Results for films that contain titanium: density of states near the Fermi level and work function

Below are 12 films that contain titanium with their density of states near the Fermi level and work function. All values were calculated with LDA using CP2K. Before these calculations, all structures had been relaxed with PBEsol.

```
crystal         crystal structure                   film  DOS within 0.2 eV of the Fermi level (states/eV per atom)  work function (eV)
TiO(10-11)                      –  7 Å, O at the surface                                                      0.571               3.677
ZrTiSi2(100)               P2_1/m                 15.4 Å                                                      0.521               3.881
TiNiSi(001)                  Pnma                 10.4 Å                                                      0.831               4.014
TiMoSi2(100)                 Imm2                  6.2 Å                                                      0.639               4.055
TiSi2(100)                   Fddd                  4.8 Å                                                      0.621               4.082
TiSe(001)                    Pnma                 12.3 Å                                                      1.108               4.184
TiAl2(100)                   Cmmm                  5.9 Å                                                      0.713               4.294
Ti9S2O7(10-11)                  –  7 Å, S at the surface                                                      0.706               4.464
Ti2HgSn(110)                 Pmmm                  7.3 Å                                                      1.329               4.479
TiP(11-20)               P6_3/mmc                  8.6 Å                                                      0.691               4.509
TiVSi2Ge2(100)                 C2                  6.2 Å                                                      0.690               4.512
TiAs2(010)                   Pnnm                 16.4 Å                                                      0.491               4.846
```

The work function ranges from 3.677 eV for TiO(10-11) up to 4.846 eV for TiAs2(010). For this set, the density of states near the Fermi level and the work function look largely unrelated.